# Computed effective hole mass, effective electron mass and minimum direct gap for a set of crystals that contain yttrium

Listed below are 13 crystals that contain yttrium with their effective hole mass, effective electron mass and minimum direct gap, calculated in GPAW at the GLLB-SC level. The crystal structures were relaxed beforehand with r2SCAN.

| crystal | hole mass (mₑ) | electron mass (mₑ) | minimum direct gap (eV) |
|---|---|---|---|
| YScIn2N4 (Cm) | 0.688 | 0.2 | 2.4 |
| Y2CdSe4 (spinel) | 0.453 | 0.2 | 1.7 |
| YGaN2 (P-4m2) | 1.598 | 0.2 | 2.7 |
| Y2CdS4 (spinel) | 0.635 | 0.3 | 2.5 |
| KYSn2O6 (Amm2) | 1.835 | 0.3 | 4.2 |
| YGaP2 (P-4m2) | 0.751 | 0.4 | 1.3 |
| YAgTeS (Pmm2) | 0.627 | 0.5 | 1.4 |
| YAl3O6 (R3) | 1.289 | 0.5 | 8.6 |
| Y2Al3BN6 (Cm) | 1.171 | 0.5 | 4.2 |
| Y2Sc3Al3N8 (Cm) | 0.851 | 0.6 | 2.7 |
| Y2O3 (P2_1/m) | 1.509 | 1.0 | 5.9 |
| YTlS2 (R-3m) | 0.384 | 1.0 | 3.9 |
| Y2TaNbO8 (P2) | 2.014 | 5.0 | 6.3 |

The minimum direct gap is largest for YAl3O6, at 8.6 eV, and smallest for YGaP2, at 1.3 eV. Ordering the crystals by minimum direct gap shows that the effective hole mass is generally larger where the minimum direct gap is larger. YTlS2 and YGaP2 depart from this tendency. The minimum direct gap of YTlS2 is larger (3.9 eV against 1.3 eV), but its effective hole mass is smaller (0.384 mₑ against 0.751 mₑ).